Formation energy and density of states near the Fermi level of crystals of space group P4/m

This table contains 16 crystals of space group P4/m. Their formation energy and density of states near the Fermi level were computed with PBEsol in Quantum ESPRESSO.

```
crystal     formation energy (eV/atom)  DOS within 0.2 eV of the Fermi level (states/eV per atom)
Ta2In3                           0.229                                                        0.6
BaSrCa8                          0.018                                                        1.3
Fe5Co4Pd                         0.008                                                        0.9
Ta2Ga3                          -0.188                                                        0.5
HfTi5Sn4                        -0.328                                                        0.9
HfTi5Ga4                        -0.446                                                        1.1
MnFeMo4B4                       -0.506                                                        0.5
Li2TaNbSe6                      -0.678                                                        0.3
HfTi5Ge4                        -0.723                                                        0.8
HfTi5Si4                        -0.827                                                        0.8
Li2TaNbS6                       -0.924                                                        0.2
Al5CoRh4                        -0.981                                                        0.3
Al5NiRh4                        -0.982                                                        0.4
Al5Rh4Ru                        -1.036                                                        0.2
Al5PtRh4                        -1.054                                                        0.3
Al5Rh4Ir                        -1.059                                                        0.3
```

A general tendency is observed for the formation energy and the density of states near the Fermi level to rise together. The tendency is not followed by Ta2In3 and HfTi5Ga4. Although the formation energy of Ta2In3 is higher (0.229 eV/atom against -0.446 eV/atom), its density of states near the Fermi level is lower than that of HfTi5Ga4 (0.6 states/eV per atom against 1.1 states/eV per atom). In the series HfTi5Si4 -0.827 eV/atom, HfTi5Ge4 -0.723 eV/atom, HfTi5Sn4 -0.328 eV/atom, one element is replaced by the next one down its group, and the formation energy rises at each step.